For 8 crystals of space group Pmm2 we calculated the isotopically pure lattice thermal conductivity at 300 K, maximum zone-centre phonon frequency without LO shift and density with r2SCAN in the unnamed code, and the table collects the results.

```
crystal      lattice thermal conductivity at 300 K, single isotopes (W/(m K))  max. phonon at Γ, no LO shift (cm⁻¹)  density (g/cm³)
Al3InAs4                                                                26.35                                   378             4.26
Zn4SeS3                                                                 20.82                                   329             4.46
GaIn5SbP5                                                               14.05                                   335             4.87
Ga2In2Sb3As                                                             11.89                                   225             5.54
Cd4SeS3                                                                  9.43                                   288             4.95
Zn3CdSe4                                                                 8.05                                   222             5.37
CaTi2PbO6                                                                3.88                                   768             5.62
CdHgTeSe                                                                 0.92                                   168             6.70
```

The density spans from 4.26 g/cm³ for Al3InAs4 up to 6.70 g/cm³ for CdHgTeSe. In general, a higher isotopically pure lattice thermal conductivity at 300 K comes with a lower density in this table, with some exceptions. Not every pair fits. For Ga2In2Sb3As the isotopically pure lattice thermal conductivity at 300 K is 11.89 W/(m K) and for Cd4SeS3 it is 9.43 W/(m K), so Ga2In2Sb3As is ahead there. Its density, however, is higher: 5.54 g/cm³ for Ga2In2Sb3As, 4.95 g/cm³ for Cd4SeS3.